Calculated band gap and volume per atom for a set of crystals that contain sodium

For 7 crystals that contain sodium, band gap and volume per atom were calculated with PBEsol in VASP and are tabulated below.

| crystal | band gap (eV) | volume per atom (Å³) |
|---|---|---|
| NaIn (Pmmn) | 0.000 | 26.28 |
| NaIn3 (Cu3Au type) | 0.000 | 24.73 |
| NaLiBr2 (P4/mmm) | 4.370 | 23.22 |
| Na2CaZrS4 (Pc) | 1.716 | 20.88 |
| Na3N (P6/mmm) | 0.000 | 20.04 |
| Na2Mg2CO (R3m) | 0.000 | 15.37 |
| Na3LiCr2O8 (Amm2) | 2.674 | 13.18 |

Among these crystals, NaIn shows the largest volume per atom and Na3LiCr2O8 the smallest, with 26.28 Å³ and 13.18 Å³. No clear trend links the volume per atom to the band gap for these crystals.

Such calculations do not show whether all of these crystals can be made, and some exist only on paper.